Calculated band gap, layer spacing and mean nearest-neighbour distance of sheets that contain selenium

Calculations with r2SCAN+D3(BJ) in the unnamed code give the band gap, layer spacing and mean nearest-neighbour distance of the 11 sheets that contain selenium shown in the table.

| crystal | form | band gap (eV) | layer spacing (Å) | mean nearest-neighbour distance (Å) |
|---|---|---|---|---|
| MgPSe3 | 3 layers | 2.44 | 6.712 | 2.301 |
| WMoSe3S | 2 layers | 1.17 | 6.479 | 2.467 |
| Ga3InSe4 | 3 layers | 1.58 | 8.145 | 2.473 |
| Mo5Te2Se8 | 2 layers | 1.25 | 6.684 | 2.547 |
| Zr3TiSe8 | 2 layers | 0.49 | 7.978 | 2.561 |
| ZrHfV2Se8 | 2 layers | 0.00 | 6.148 | 2.562 |
| WTeSe | 3 layers | 0.28 | 6.814 | 2.600 |
| Zr2HfSe6 | 3 layers | 0.77 | 6.173 | 2.673 |
| InSbSe3 | 2 layers | 0.58 | 9.519 | 2.758 |
| ScSbTe2Se | 2 layers | 0.43 | 10.034 | 2.851 |
| InSbTe2Se | 2 layers | 0.23 | 9.999 | 2.922 |

ZrHfV2Se8 has the smallest band gap (0.00 eV), and MgPSe3 the largest (2.44 eV). In most cases the band gap is smaller where the mean nearest-neighbour distance is larger. The tendency does not hold for InSbSe3 and ZrHfV2Se8: the mean nearest-neighbour distance of InSbSe3 is larger (2.758 Å against 2.562 Å), while its band gap is larger (0.58 eV against 0.00 eV).